The Poisson's ratio, elastic constant C44, Debye temperature and mean nearest-neighbour distance of 16 crystals of space group I-42d have been calculated with PET-MAD-S 1.6, using UPET 0.3.1. The results are collected in the following table.

| crystal | Poisson's ratio | C44 (GPa) | elastic Debye temperature (K) | mean nearest-neighbour distance (Å) |
|---|---|---|---|---|
| AgPN2 | 0.3140 | 91.87 | 529.00 | 1.8341 |
| Ge2SnN4 | 0.2908 | 128.80 | 527.88 | 1.8767 |
| SiSnC2 | 0.2011 | 180.71 | 687.71 | 1.9760 |
| SiPbC2 | 0.2316 | 141.98 | 497.46 | 2.0000 |
| CuSbN2 | 0.3552 | 59.97 | 361.83 | 2.0375 |
| NaSbN2 | 0.2895 | 57.77 | 360.86 | 2.1079 |
| GaCuS2 | 0.3145 | 47.09 | 345.48 | 2.2962 |
| GaCuSe2 | 0.3094 | 38.42 | 267.32 | 2.4171 |
| ZnGeAs2 | 0.2495 | 51.20 | 317.42 | 2.4482 |
| ScAgS2 | 0.4368 | 9.80 | 165.02 | 2.4767 |
| Ga2GeTe | 0.2708 | 39.06 | 261.41 | 2.5094 |
| CdSnP2 | 0.3137 | 36.75 | 264.60 | 2.5383 |
| TlAgS2 | 0.3894 | 20.00 | 164.18 | 2.5492 |
| ZnSiSb2 | 0.2666 | 39.80 | 269.36 | 2.6037 |
| TlAgSe2 | 0.3896 | 17.56 | 141.12 | 2.6496 |
| AgInTe2 | 0.3775 | 16.16 | 141.07 | 2.8024 |

Crystals with a higher Poisson's ratio tend to have a lower elastic constant C44. An exception is found in AgPN2 and Ga2GeTe: the Poisson's ratio of AgPN2 is higher (0.3140 against 0.2708), yet its elastic constant C44 is higher (91.87 GPa against 39.06 GPa).

A clear difference in elastic constant C44 is found between Ge2SnN4 (128.80 GPa) and NaSbN2 (57.77 GPa), despite a nearly identical Poisson's ratio of 0.2908 and 0.2895. The lowest Poisson's ratio was calculated for SiSnC2 and the highest for ScAgS2, with values of 0.2011 and 0.4368 respectively.